The following 9 films that contain oxygen are listed with their ionisation energy and surface energy, as calculated with PBEsol in the program GPAW.

| crystal | crystal structure | film | ionisation energy (eV) | surface energy (J/m²) |
|---|---|---|---|---|
| Pb2O3(010) | Cmcm | 11.1 Å | 5.27 | 0.332 |
| TeO2(001) | P4_12_12 | 9.3 Å | 5.32 | 0.610 |
| ZrTiO4(010) | P2_1/m | 7.2 Å | 7.15 | 0.760 |
| Cu2O(111) | Pn-3m | 4.9 Å | 5.24 | 0.890 |
| In2O3(100) | Pbcn | 16.0 Å | 5.93 | 1.161 |
| MgZnO2(100) | Pmn2_1 | 9.8 Å | 5.76 | 1.240 |
| SiO2(100) | rutile | 6.3 Å | 8.74 | 1.308 |
| BeO(100) | P4_2/mnm | 11.5 Å | 6.78 | 1.405 |
| HfTiO4(100) | P2_1 | 14.6 Å | 7.30 | 1.445 |

The ionisation energy generally follows the surface energy. A higher surface energy usually comes with a higher ionisation energy, though not in every case. The trend does not hold everywhere. Compared with ZrTiO4(010), MgZnO2(100) has a higher surface energy (1.240 J/m² against 0.760 J/m²), but its ionisation energy is lower (5.76 eV against 7.15 eV). The highest ionisation energy in the table belongs to SiO2(100) (8.74 eV), the lowest to Cu2O(111) (5.24 eV).